Each of the 9 crystals that contain aluminium in the table has its formation energy and volume per atom listed, as calculated with rSCAN in VASP.

| crystal | structure | formation energy (eV/atom) | volume per atom (Å³) |
|---|---|---|---|
| Mg2AlTl | F-43m | 0.1649 | 22.4 |
| AlGaBiN | Pmm2 | -0.1335 | 19.5 |
| Al10WMo | P321 | -0.2308 | 15.1 |
| Al2Ru | antifluorite | -0.3699 | 16.5 |
| Al4NiOs3 | Im-3m | -0.5435 | 13.1 |
| Al3GaAs2P2 | R3m | -0.6450 | 21.6 |
| Ti3AlC | Pm-3m | -0.6917 | 14.5 |
| TaAlSn2O6 | P4/mmm | -2.3482 | 12.0 |
| ScAlO3 | R3c | -3.6014 | 9.7 |

Mg2AlTl tops the table in volume per atom with 22.4 Å³, while ScAlO3 comes last with 9.7 Å³. In most pairs, the crystal with the larger volume per atom also has the higher formation energy. The tendency does not hold for Al3GaAs2P2 and Al10WMo. The volume per atom of Al3GaAs2P2 is larger, at 21.6 Å³ against 15.1 Å³, but its formation energy is lower: -0.6450 eV/atom against -0.2308 eV/atom.